Using VASP and r2SCAN, the mean nearest-neighbour distance and effective hole mass were calculated for 8 crystals that contain platinum, as listed in the table below.

\begin{tabular}{lrr}
\hline
crystal & mean nearest-neighbour distance (Å) & hole mass (mₑ) \\
\hline
K2PtCl6 (Fm-3m) & 2.581 & 2.471 \\
ZrPtSn2S8 (C2/m) & 2.474 & 0.944 \\
TiPt2SnS8 (C2/m) & 2.417 & 0.824 \\
Hf2Pt2SeS7 (Cm) & 2.438 & 0.719 \\
PdPt3S4 (Fmmm) & 2.322 & 0.484 \\
CsKPtC2 (P2/m) & 2.182 & 0.404 \\
Hf4NiPt3Ge4 (R3m) & 2.588 & 0.392 \\
ZrPtGe (half-Heusler) & 2.672 & 0.362 \\
\hline
\end{tabular}

Knowing the mean nearest-neighbour distance of a crystal in this table tells you little about its effective hole mass. Take K2PtCl6 and Hf4NiPt3Ge4: their mean nearest-neighbour distance hardly differs (2.581 Å versus 2.588 Å), yet their effective hole mass is 2.471 mₑ and 0.392 mₑ. The effective hole mass ranges from 0.362 mₑ for ZrPtGe up to 2.471 mₑ for K2PtCl6.